We calculate electron affinity and ionisation energy for 10 films that contain antimony with revPBE, running GPAW, and list the results below. The structures come from an earlier relaxation with PBE, a different method from the one used here.

| crystal | crystal structure | film | electron affinity (eV) | ionisation energy (eV) |
|---|---|---|---|---|
| AlGaSbP(11-20) | P3m1 | 4.1 Å | 3.71 | 5.364 |
| Ga2SbP(110) | – | 9 Å, P at the surface | 4.32 | 4.739 |
| GaInSbAs(11-20) | R3m | 8.8 Å | 3.89 | 4.666 |
| In2SbAs(11-20) | R3m | 9.1 Å | 3.93 | 4.653 |
| Sb4Te5Se(010) | C2/m | 8.5 Å | 3.73 | 4.603 |
| Al4Ga2Sb3As3(100) | – | 8 Å, Sb at the surface | 3.93 | 4.561 |
| GaAlSb2(11-20) | R3m | 6.6 Å | 4.40 | 4.535 |
| CoSbS(001) | P2_13 | 11.7 Å | 4.21 | 4.402 |
| GaSb(110) | zinc blende | 13.2 Å | 3.76 | 4.272 |
| Zr2Rh2BiSb(11-20) | R3m | 9.0 Å | 3.62 | 3.859 |

Among these crystals, AlGaSbP(11-20) shows the highest ionisation energy (5.364 eV), while Zr2Rh2BiSb(11-20) shows the lowest (3.859 eV). For this set, knowing the ionisation energy tells us little about the electron affinity. We split the table: 3 crystals contain aluminium and average 4.820 eV for the ionisation energy, the remaining ones 4.456 eV.